**Band gap and volume per atom across crystals of space group I-42d**

For 6 crystals of space group I-42d, we calculated the band gap and volume per atom. The calculations used revPBE+D3(BJ) and were carried out in CP2K.

```
crystal  band gap (eV)  volume per atom (Å³)
CO2              7.764                 7.771
AlCuTe2          1.409                26.627
ZnGeP2           1.310                19.431
GaCuS2           0.942                18.216
GaCuTe2          0.460                26.947
InCuTe2          0.171                29.879
```

In most cases, the crystals with the larger volume per atom show the smaller band gap. AlCuTe2 and GaCuS2 break the pattern. The volume per atom of AlCuTe2, 26.627 Å³, is larger than the 18.216 Å³ of GaCuS2. Even so, its band gap is larger: 1.409 eV against 0.942 eV. The mean band gap comes to 0.680 eV for the 3 crystals that contain tellurium. It comes to 3.339 eV for all the others.